We calculated the density of states near the Fermi level, distance to the site's neighbours and change in volume per atom of 10 point defects in crystals that contain nitrogen with PBEsol, using VASP. The results are summarized in the table.

```
crystal	crystal structure	defect	DOS within 0.4 eV of the Fermi level (states/eV per atom)	mean distance to neighbours (Å)	change in volume (%)
TiNbN2	I4_1/amd	25% Ta	0.452	2.148	0.0
HfTiN2	P4/mmm	12.5% P	0.301	2.409	7.0
Ti2CrN3	Immm	25% Bi	0.412	2.336	14.2
HfTiCN	P4/mmm	12.5% V, −1% biaxial strain in the (001) plane	0.302	2.188	-0.2
HfMoN2	P-6	11.1% Zr	0.196	2.111	0.1
Ti6C5N	P-3m1	4.17% Hf	0.213	2.205	1.1
Hf3CN2	P-3m1	5.56% Pb	0.252	2.461	2.3
Hf4CN3	Cmmm	16.7% B	0.228	2.283	2.5
TaWN2	Pmm2	25% Sb	0.333	2.384	4.9
TaNb3N4	Imm2	8.33% Bi	0.157	2.408	2.5
```

At 0.452 states/eV per atom, the density of states near the Fermi level of TiNbN2 with 25% Ta is the highest in the set. At the other end is TaNb3N4 with 8.33% Bi, with 0.157 states/eV per atom. Across these entries, the change in volume per atom and the density of states near the Fermi level vary without an evident pattern between them. The 5 crystals that contain titanium have a mean density of states near the Fermi level of 0.336 states/eV per atom, while the others have a mean of 0.233 states/eV per atom.